Below are calculated change in volume per atom and distance to the site's neighbours for 10 point defects in crystals that contain oxygen. Method: HISS+SOC, program: unnamed code.

| crystal | crystal structure | defect | change in volume (%) | mean distance to neighbours (Å) |
|---|---|---|---|---|
| Bi2TeO2 | I4/mmm | 25% Sb | 1.633 | 2.0957 |
| LaAsO4 | I4_1/a | P-doped, cell of 60 atoms | −0.662 | 1.5410 |
| IrO2 | P4_2/mnm | P-doped, cell of 24 atoms | −3.346 | 1.7421 |
| MgBi2O6 | P4_2/mnm | 6.25% As | −1.683 | 1.8493 |
| BaMg2P2O8 | R-3 | 25% As | 2.080 | 1.6696 |
| Bi2SeO2 | I4/mmm | 12.5% Te | 1.273 | 3.5593 |
| La2Zn2SbAsO2 | P4mm | Cd-doped, cell of 32 atoms | 1.080 | 2.8553 |
| BaTiO3 | P4mm | Sr-doped, cell of 40 atoms | −1.109 | 2.7837 |
| Ta2O5 | Cmmm | 25% Bi | 2.884 | 2.0410 |
| ZnAl2O4 | spinel | 25% Se | 3.750 | 2.1332 |

The largest change in volume per atom belongs to ZnAl2O4 with 25% Se (3.750 %), the smallest to P-doped IrO2 (−3.346 %). Distance to the site's neighbours and change in volume per atom don't follow each other in any obvious way here.